Table of distance to the site's neighbours, density of states near the Fermi level and change in volume per atom for point defects in crystals that contain tantalum

Calculations with PBE in VASP 6.6.1 were carried out for 10 point defects in crystals that contain tantalum, and the resulting distance to the site's neighbours, density of states near the Fermi level and change in volume per atom are collected in the table.

```
crystal,crystal structure,defect,mean distance to neighbours (Å),DOS within 0.4 eV of the Fermi level (states/eV per atom),change in volume (%)
Ti3Ta3Al2C4,P3m1,"Ge-doped, cell of 48 atoms",2.968,0.3,-0.25
Ta3Al5,Pmmm,5% Sn,2.941,0.5,1.26
TaNbCo4,P-3m1,25% Zr,2.850,1.5,1.15
TaCo2Ir,P4/mmm,"Au-doped, cell of 32 atoms",2.684,0.9,0.55
TiTaSi2,R-3m,25% Zr,2.640,0.5,1.79
TaNbC,P3m1,16.7% Hf,2.264,0.4,1.13
Zr3Hf2TaN6,P3m1,25% Nb,2.237,0.3,-0.73
HfTa2C3,P-3m1,"Mn-doped, cell of 24 atoms",2.229,0.3,-1.51
Ta2W3N5,P-6m2,6.67% C,2.221,0.4,0.29
TaNbN,P31m,"O-doped, cell of 27 atoms",2.184,0.4,0.16
```

Where a crystal has a higher density of states near the Fermi level than another, its change in volume per atom is in most cases larger as well. A counterexample is given by TaNbCo4 with 25% Zr and TiTaSi2 with 25% Zr. Although TaNbCo4 with 25% Zr has the higher density of states near the Fermi level (1.5 states/eV per atom against 0.5 states/eV per atom), a smaller change in volume per atom is obtained for it (1.15 % against 1.79 %). The largest change in volume per atom in the table is found for TiTaSi2 with 25% Zr (1.79 %), and the smallest change in volume per atom for Mn-doped HfTa2C3 (-1.51 %).